### Calculated values of lattice parameter a and formation energy, crystals of space group P4_2/mnm that contain boron

The table lists the lattice parameter a and formation energy of 7 crystals of space group P4_2/mnm that contain boron, calculated with PBE in VASP 6.6.1. No calculation is needed for the mean atomic mass, which is fixed by the formula.

| crystal | mean atomic mass (u) | a (Å) | formation energy (eV/atom) |
|---|---|---|---|
| Sm2CrB2 | 75 | 5.83 | 0.04 |
| Pr2VB2 | 71 | 6.03 | 0.09 |
| Er2FeB2 | 82 | 5.64 | -0.11 |
| Y2CrB2 | 50 | 5.83 | -0.04 |
| Er2MnB2 | 82 | 5.71 | -0.12 |
| SrLi4B2O6 | 18 | 8.90 | -2.45 |
| Y2VB2 | 50 | 5.96 | -0.06 |

The lattice parameter a ranges from 5.64 Å for Er2FeB2 to 8.90 Å for SrLi4B2O6. In general, a higher mean atomic mass goes with a smaller lattice parameter a in this table. The tendency does not hold for Pr2VB2 and Y2CrB2. Although Pr2VB2 has a higher mean atomic mass (71 u against 50 u), its lattice parameter a is larger (6.03 Å against 5.83 Å).